## Debye temperature and Young's modulus of crystals of space group C222

We ran SevenNet-l3i5 calculations in SevenNet for 16 crystals of space group C222. The table shows the resulting Debye temperature and Young's modulus.

```
crystal       elastic Debye temperature (K)  Young's modulus (GPa)
NiAuSn8                               117.5                  23.49
NiCuSn8                               123.2                  23.29
CoCuSn8                               134.1                  27.61
CoNiSn8                               151.2                  35.17
AlGaIn4Bi4P2                          155.6                  36.55
GaInSb2                               174.3                  43.68
AlIn5Sb2As4                           202.7                  49.43
Al5InSb2As4                           272.0                  64.16
Al3SbAs2                              298.2                  69.06
ZrHfNb2O8                             301.9                  75.92
HfTa2Ge6                              336.0                 183.03
TiCr2Ge6                              360.9                 135.90
Ti2NbVGe8                             376.8                 149.37
YCoNi3B                               412.4                 162.53
Ti3NbO8                               426.3                  97.89
HfTi3Si8                              479.4                 168.45
```

A higher Debye temperature mostly goes with a higher Young's modulus here. An example against the trend: Ti3NbO8 has a Debye temperature of 426.3 K, HfTa2Ge6 one of 336.0 K. The Young's modulus of Ti3NbO8 is 97.89 GPa, which is lower than 183.03 GPa for HfTa2Ge6. The Young's modulus ranges from 23.29 GPa for NiCuSn8 to 183.03 GPa for HfTa2Ge6.